Bulk modulus, band gap and shear modulus for a set of crystals of space group Pc that contain oxygen

Calculated with PBEsol in VASP, the bulk modulus, band gap and shear modulus of 6 crystals of space group Pc that contain oxygen are summarized in the following table.

| crystal | bulk modulus (GPa) | band gap (eV) | shear modulus (GPa) |
|---|---|---|---|
| HfWN2O2 | 238.5 | 0.9 | 118 |
| ScTaO4 | 181.4 | 2.9 | 98 |
| ZrGeO4 | 206.3 | 3.5 | 87 |
| LuTaO4 | 161.0 | 3.5 | 70 |
| TaSbO4 | 68.3 | 2.1 | 52 |
| Pt2GeCO2 | 106.6 | 0.6 | 46 |

Crystals with a higher shear modulus tend to have a higher bulk modulus as well. Exceptions do occur. ScTaO4 has a higher shear modulus than ZrGeO4 (98 GPa against 87 GPa), yet its bulk modulus is lower (181.4 GPa against 206.3 GPa). Of all entries, HfWN2O2 has the highest bulk modulus (238.5 GPa) and TaSbO4 the lowest (68.3 GPa).